Using UPET 0.3.1 with PET-MAD-S 1.6, I obtained transverse speed of sound, elastic constant C33, density and elastic constant C11 for 7 crystals that contain sulfur. These are listed in the table.

| crystal | structure | transverse speed of sound (km/s) | C33 (GPa) | density (g/cm³) | C11 (GPa) |
|---|---|---|---|---|---|
| GaInS3 | R-3 | 2.4 | 138.9 | 4.627 | 141.2 |
| ZnCdSeS | P3m1 | 2.0 | 108.6 | 4.986 | 88.0 |
| TaCu3S4 | I-42m | 1.9 | 100.3 | 5.566 | 100.2 |
| CdZnS2 | P-4m2 | 2.3 | 88.7 | 4.504 | 103.2 |
| Mg2ZnCdS4 | I-42m | 2.6 | 77.8 | 3.279 | 81.4 |
| As3Se2S | P-3m1 | 1.9 | 77.8 | 5.599 | 108.5 |
| Hg6Te5S | P-4m2 | 1.3 | 49.7 | 7.661 | 63.0 |

The density and the transverse speed of sound tend to move in opposite directions: a higher density usually comes with a lower transverse speed of sound. An exception is GaInS3: its density (4.627 g/cm³) is higher than that of CdZnS2 (4.504 g/cm³), yet its transverse speed of sound (2.4 km/s) is higher than that of CdZnS2 (2.3 km/s). Of all the crystals, Hg6Te5S has the highest density, at 7.661 g/cm³, and Mg2ZnCdS4 has the lowest, at 3.279 g/cm³. The 3 crystals that contain cadmium have a mean density of 4.256 g/cm³. The others have a mean of 5.863 g/cm³.